Calculations with LDA, performed in VASP, provide the band gap and ionisation energy of the 13 films that contain selenium gathered in the following table.

| crystal | crystal structure | film | band gap (eV) | ionisation energy (eV) |
|---|---|---|---|---|
| TaSeN(010) | P2_1/c | 5.7 Å | 0.41 | 6.21 |
| SnPbSe2(110) | – | 9 Å, Sn at the surface | 0.75 | 5.13 |
| Bi2Se3(100) | Pnma | 11.6 Å | 0.89 | 5.41 |
| GaTlSe2(100) | I4/mcm | 3.9 Å | 0.89 | 5.69 |
| Pb2SeS(010) | C2/m | 8.4 Å | 1.02 | 4.83 |
| CdSe(10-10) | – | 11 Å, Se at the surface | 1.07 | 5.80 |
| SnPb4Se5(100) | I4/mmm | 4.3 Å | 1.25 | 4.88 |
| K2Se3(110) | Cmc2_1 | 6.0 Å | 1.33 | 4.40 |
| Pb5SeS4(100) | I4/mmm | 4.2 Å | 1.56 | 5.02 |
| MgSnSeS(11-20) | R3m | 3.9 Å | 2.20 | 5.42 |
| Zn5Se2S3(11-20) | R3m | 7.6 Å | 2.31 | 6.08 |
| Zn2SeS(11-20) | P3m1 | 5.8 Å | 2.40 | 6.13 |
| Zn4SeS3(11-20) | P3m1 | 3.8 Å | 2.99 | 6.37 |

The highest ionisation energy in the table belongs to Zn4SeS3(11-20) (6.37 eV), and the lowest to K2Se3(110) (4.40 eV). There is no evident connection here between the band gap and the ionisation energy.